# Calculated degree of spin polarisation near the Fermi level and Fermi velocity of crystals of three elements

This table covers 7 crystals of three elements. For each one it gives the degree of spin polarisation near the Fermi level and Fermi velocity. We calculated these with PBEsol, using ABINIT 10.8.3.

| crystal | structure | degree of spin polarisation (%) | mean Fermi velocity (×10⁵ m/s) |
|---|---|---|---|
| Ce2AsP | R-3m | 57.2 | 1.03 |
| ZnCo2Ge | Heusler | 23.3 | 2.66 |
| TiAlCo2 | P4/mmm | 21.1 | 2.87 |
| ZrTiN2 | P-6m2 | 20.5 | 2.79 |
| HfCrN2 | P3m1 | 11.5 | 3.78 |
| Co2RhRu | P3m1 | 8.2 | 3.66 |
| Ti2TaW | F-43m | 0.1 | 3.67 |

There is a trend in the table. Crystals with a higher Fermi velocity tend to have a lower degree of spin polarisation near the Fermi level. TiAlCo2 and ZrTiN2 go against this trend. The Fermi velocity of TiAlCo2 is higher (2.87 ×10⁵ m/s against 2.79 ×10⁵ m/s). But its degree of spin polarisation near the Fermi level is higher (21.1 % against 20.5 %). In the table, the degree of spin polarisation near the Fermi level ranges from 0.1 % for Ti2TaW to 57.2 % for Ce2AsP. So Ce2AsP has the highest degree of spin polarisation near the Fermi level and Ti2TaW the lowest degree of spin polarisation near the Fermi level.